## Computed static permittivity and minimum optical phonon frequency of crystals of space group R32 that contain oxygen

For 9 crystals of space group R32 that contain oxygen, the table reports static permittivity and minimum optical phonon frequency. All entries come from PBE calculations run in VASP 6.6.1.

```
crystal     static relative permittivity  min. optical phonon at Γ (cm⁻¹)
AlInO3                             13.95                              143
KBe2BO3F2                           5.73                               80
SiO2                                3.58                               54
AlGaO3                             13.62                              179
GaInO3                             15.75                              123
ScGaO3                             20.05                              159
TiO2                                6.37                               59
RbBe2BO3F2                          5.24                               72
CsBe2BO3F2                          5.29                               66
```

Crystals with a higher minimum optical phonon frequency mostly have a higher static permittivity as well, though not without exceptions. For AlGaO3 (minimum optical phonon frequency 179 cm⁻¹, static permittivity 13.62) and GaInO3 (minimum optical phonon frequency 123 cm⁻¹, static permittivity 15.75), the tendency fails: the higher minimum optical phonon frequency belongs to AlGaO3, yet its static permittivity is lower. Among all entries, AlGaO3 shows the highest minimum optical phonon frequency (179 cm⁻¹) and SiO2 the lowest (54 cm⁻¹).